Table of band gaps for crystals that contain silicon

Listed here are 15 crystals that contain silicon together with their band gaps, as calculated in SIESTA at the PBE+D3(BJ) level. These calculations start from structures that had already been relaxed with PBEsol. Unlike the other columns, the mean atomic mass is fixed by the formula and was not calculated.

```
crystal           band gap (eV)  mean atomic mass (u)
SrGaSiH (P3m1)             0.29                  46.6
Ge2SiN4 (Imma)             2.34                  32.8
Si2GeN4 (spinel)           3.03                  26.4
Ge2SiN4 (Pm)               3.05                  32.8
Si3Ge3N8 (C2)              3.11                  29.6
Si2GeN4 (P2_1/m)           3.61                  26.4
ZnSiO3 (Ibam)              3.66                  28.3
SiGeN2O (P2_1)             3.76                  28.9
Si3N4 (P6_3/m)             4.12                  20.0
MgZnSi2O6 (I222)           4.12                  24.2
Mg3ZnSi4O12 (C2)           4.27                  22.1
MgSiO3 (Ibam)              4.39                  20.1
Si3N4 (P31c)               4.58                  20.0
SiO2 (P6_222)              5.91                  20.0
SiO2 (P4_32_12)            6.11                  20.0
```

Of the crystals listed, SiO2 (P4_32_12) has the largest band gap (6.11 eV) and SrGaSiH the smallest (0.29 eV). As a rule, though not always, a larger band gap comes with a lower mean atomic mass. The tendency does not hold for SiGeN2O and Si2GeN4 (spinel). Although SiGeN2O has a larger band gap (3.76 eV, against 3.03 eV for Si2GeN4 (spinel)), its mean atomic mass of 28.9 u is higher than the 26.4 u of Si2GeN4 (spinel). Among the 7 crystals that contain oxygen, the band gap averages 4.60 eV. Among the remaining crystals it averages 3.02 eV.

The band gaps here come from PBE+D3(BJ), which usually underestimates them compared with measurement. Calculations of this kind do not show whether all of these crystals can be made, and some exist only on paper.